Calculated elastic constant C11, elastic constant C13, elastic constant C33 and mean nearest-neighbour distance of crystals of space group P4/mmm

The table lists the elastic constant C11, elastic constant C13, elastic constant C33 and mean nearest-neighbour distance of 7 crystals of space group P4/mmm, which we calculate with PBEsol in SIESTA.

```
crystal  C11 (GPa)  C13 (GPa)  C33 (GPa)  mean nearest-neighbour distance (Å)
NbVC2          596      126.5        709                                 2.16
NaAgO           76       28.0        312                                 2.16
MgSnS2         111       19.2        152                                 2.76
AgHg2N          67       20.9        140                                 2.24
MgSnSe2        101       18.2        139                                 2.89
Pb2TeS          88        7.8        132                                 3.12
BaNa2IN         54       11.1         77                                 2.71
```

Crystals with a larger mean nearest-neighbour distance mostly have a lower elastic constant C13. A case that does not fit is the comparison of MgSnS2 (mean nearest-neighbour distance 2.76 Å, elastic constant C13 19.2 GPa) with BaNa2IN (mean nearest-neighbour distance 2.71 Å, elastic constant C13 11.1 GPa), where the larger mean nearest-neighbour distance is accompanied by a higher elastic constant C13.